Minimum direct gap and electron affinity in films that contain zinc

The table below lists the minimum direct gap and electron affinity of 12 films that contain zinc, all calculated with r2SCAN+D4 in the unnamed plane-wave code.

| crystal | crystal structure | film | minimum direct gap (eV) | electron affinity (eV) |
|---|---|---|---|---|
| SrZnO2(010) | Pnma | 5.0 Å | 1.5 | 2.6 |
| Zn2GaNO2(100) | Cmc2_1 | 14.4 Å | 1.8 | 4.0 |
| MgZnO2(110) | P4/mmm | 17.0 Å | 3.5 | 2.6 |
| Mg2Zn3Te5(010) | R3m | 6.6 Å | 2.6 | 3.3 |
| ZnCd3O4(010) | C2/m | 4.9 Å | 0.2 | 4.6 |
| Mg3ZnO4(110) | P4/mmm | 8.5 Å | 3.5 | 1.9 |
| ZnHgO2(11-20) | P3m1 | 6.8 Å | 1.6 | 4.8 |
| ZnTe(110) | zinc blende | 13.1 Å | 2.2 | 3.2 |
| ZnCdO2(110) | P4/mmm | 4.5 Å | 2.1 | 4.3 |
| ZnBe3TeSe2S(010) | Cm | 7.6 Å | 2.4 | 3.9 |
| Zn2Cd2SeS3(11-20) | R3m | 4.0 Å | 2.7 | 3.5 |
| ZnHgSe2(100) | Pna2_1 | 14.3 Å | 1.1 | 4.7 |

The electron affinity and the minimum direct gap are broadly linked in an inverse way, in that crystals with a larger electron affinity mostly show a smaller minimum direct gap. One exception is ZnBe3TeSe2S(010). Its electron affinity of 3.9 eV is larger than the 2.6 eV of SrZnO2(010), but its minimum direct gap, at 2.4 eV, is larger than that of SrZnO2(010), at 1.5 eV. If we separate the 3 crystals that contain magnesium from the rest, the mean minimum direct gap comes to 3.2 eV for that group and 1.7 eV for the others.